Entries: 10 crystals of space group Cmc2_1. Columns: mean nearest-neighbour distance and density, as calculated with rigid-ion Morse in LAMMPS 22 Jul 2025. The mean atomic mass follows directly from the formula and is not a calculated value.

```json
[
  {"crystal": "MgZn2O3", "mean atomic mass (u)": 34, "mean nearest-neighbour distance (Å)": 1.96, "density (g/cm³)": 4.77},
  {"crystal": "Sc2ZrO5", "mean atomic mass (u)": 33, "mean nearest-neighbour distance (Å)": 2.07, "density (g/cm³)": 3.96},
  {"crystal": "MgZrTiO5", "mean atomic mass (u)": 30, "mean nearest-neighbour distance (Å)": 1.95, "density (g/cm³)": 3.97},
  {"crystal": "Li2SnO3", "mean atomic mass (u)": 30, "mean nearest-neighbour distance (Å)": 1.93, "density (g/cm³)": 4.21},
  {"crystal": "Sc2TiO5", "mean atomic mass (u)": 27, "mean nearest-neighbour distance (Å)": 1.97, "density (g/cm³)": 3.56},
  {"crystal": "Mg2ZnO3", "mean atomic mass (u)": 27, "mean nearest-neighbour distance (Å)": 1.97, "density (g/cm³)": 3.76},
  {"crystal": "Mg3Ti2O7", "mean atomic mass (u)": 23, "mean nearest-neighbour distance (Å)": 1.96, "density (g/cm³)": 3.78},
  {"crystal": "TiAl2O5", "mean atomic mass (u)": 23, "mean nearest-neighbour distance (Å)": 1.80, "density (g/cm³)": 3.72},
  {"crystal": "Li2GeO3", "mean atomic mass (u)": 22, "mean nearest-neighbour distance (Å)": 1.79, "density (g/cm³)": 3.39},
  {"crystal": "Li2SiO3", "mean atomic mass (u)": 15, "mean nearest-neighbour distance (Å)": 1.71, "density (g/cm³)": 2.48}
]
```

Where the mean atomic mass is higher, the density is higher in most cases. Not every pair follows this. For Sc2TiO5 the mean atomic mass is 27 u, for Mg3Ti2O7 it is 23 u, yet the density of Sc2TiO5, at 3.56 g/cm³, is lower than the 3.78 g/cm³ of Mg3Ti2O7. Sc2TiO5 is less dense than Mg3Ti2O7 despite heavier atoms. The cause is the volume per atom, 12.69 Å³ for Sc2TiO5 and 10.27 Å³ for Mg3Ti2O7, as density depends only on mass and volume per atom. Along Li2SiO3 2.48 g/cm³, Li2GeO3 3.39 g/cm³, Li2SnO3 4.21 g/cm³, one element moves down its group and the density rises at each step. Of the entries, 3 contain lithium. Their density averages 3.36 g/cm³, that of the others 3.93 g/cm³. The density is highest for MgZn2O3 and lowest for Li2SiO3, at 4.77 g/cm³ and 2.48 g/cm³.